## Point defects in crystals that contain silicon: distance to the site's neighbours, change in volume per atom and maximum gap near the Fermi level

Below are PBEsol results for 11 point defects in crystals that contain silicon. The calculations were run in Quantum ESPRESSO and give the distance to the site's neighbours, change in volume per atom and maximum gap near the Fermi level of each crystal.

```
crystal    crystal structure                      defect  mean distance to neighbours (Å)  change in volume (%)  max. gap near the Fermi level (eV)
HfSi3O8                 C2/m                     6.25% N                            1.901                  0.58                               2.299
Si3Ge5Sn2                 C2                       20% C                            2.073                −11.99                               0.203
Mg2SiO4               spinel                      25% Ga                            1.858                  3.01                               4.400
Si3N4                  I-43d                     6.25% O                            1.819                  0.71                               3.631
TiSi3O8                 Immm  As-doped, cell of 36 atoms                            2.331                 19.38                               0.583
Si2GeN4               P2_1/m  Se-doped, cell of 28 atoms                            2.407                  1.77                               1.377
Si2GeO6                   C2                      25% Al                            1.745                  5.97                               4.251
SiGeO4               P-42_1m  Ga-doped, cell of 24 atoms                            1.938                  1.01                               3.173
Si3SnO8                 Pmmm  Ag-doped, cell of 36 atoms                            2.009                  3.60                               1.343
Si3Ge3N8                  Pm  In-doped, cell of 28 atoms                            2.019                  3.38                               2.943
Si5GeN8                  I-4                     12.5% S                            2.182                  9.20                               0.861
```

Of all crystals listed, Se-doped Si2GeN4 has the largest distance to the site's neighbours (2.407 Å). Si2GeO6 with 25% Al has the smallest distance to the site's neighbours (1.745 Å). Maximum gap near the Fermi level and distance to the site's neighbours tend to move in opposite directions. Where the maximum gap near the Fermi level is larger, the distance to the site's neighbours is usually smaller. Compare Se-doped Si2GeN4 with Si3Ge5Sn2 with 20% C. The maximum gap near the Fermi level is 1.377 eV for Se-doped Si2GeN4 and 0.203 eV for Si3Ge5Sn2 with 20% C. The distance to the site's neighbours, however, is 2.407 Å for Se-doped Si2GeN4 and 2.073 Å for Si3Ge5Sn2 with 20% C, so that of Se-doped Si2GeN4 is larger.